Calculated shear modulus, maximum zone-centre phonon frequency without LO shift and elastic constant C44: crystals that contain silicon

Calculated shear modulus, maximum zone-centre phonon frequency without LO shift and elastic constant C44 are given here for 9 crystals that contain silicon. The method is PBE, and the program is CP2K 2026.2.

```
crystal             shear modulus (GPa)  max. phonon at Γ, no LO shift (cm⁻¹)  C44 (GPa)
SiPb (zinc blende)                   26                                 279.2         33
NiPdSi4 (R-3m)                       23                                 334.7         23
IrSi (P2_13)                         84                                 350.5         86
Co3IrSi4 (R3)                        97                                 424.0         96
Si2Sn (I-4m2)                        44                                 427.6         53
RuSi (P2_13)                         99                                 437.3        134
Si2Ge (I-4m2)                        59                                 471.0         70
Si3Ge (P-4m2)                        59                                 483.1         71
SiGeO4 (I-4)                         24                                 946.5         24
```

Of the crystals in the table, RuSi has the highest shear modulus, at 99 GPa. The lowest shear modulus belongs to NiPdSi4, at 23 GPa. The table shows a tendency. As the elastic constant C44 grows, the shear modulus mostly grows as well.